# Densities of crystals of two elements

The table covers 11 crystals of two elements. Its columns give the densities, computed with PBE in the unnamed plane-wave code. Unlike the other values, the mean atomic mass is simply worked out from the formula.

| crystal | structure | mean atomic mass (u) | density (g/cm³) |
|---|---|---|---|
| B4Cl3 | P6/mmm | 21 | 1.92 |
| LiP3 | Fdd2 | 25 | 2.19 |
| Be4Se | Pm-3m | 23 | 3.08 |
| TeS2 | Pn-3m | 64 | 3.31 |
| Cs2Ge3 | Pm-3m | 97 | 3.64 |
| Ba3P2 | P-3m1 | 95 | 4.18 |
| Ti4Se | Pm-3m | 54 | 4.47 |
| Y3Ti | I4/mmm | 79 | 4.67 |
| Sn2P | C2/m | 89 | 5.94 |
| InAg2 | P6/mmm | 110 | 8.99 |
| Ta3Br | Cu3Au type | 156 | 13.77 |

Of all the crystals here, Ta3Br has the highest density: 13.77 g/cm³. At the other end sits B4Cl3, with 1.92 g/cm³. Here mean atomic mass and density mostly rise together. A higher mean atomic mass usually comes with a higher density.

Compare Cs2Ge3 and Y3Ti. Cs2Ge3 has the higher mean atomic mass, 97 u against 79 u. But its density, 3.64 g/cm³, is lower than the 4.67 g/cm³ of Y3Ti. Density is mean atomic mass divided by volume per atom. For Cs2Ge3 the volume per atom is 44.1 Å³, and for Y3Ti it is 28.0 Å³. So Cs2Ge3 is less dense, even with its heavier atoms.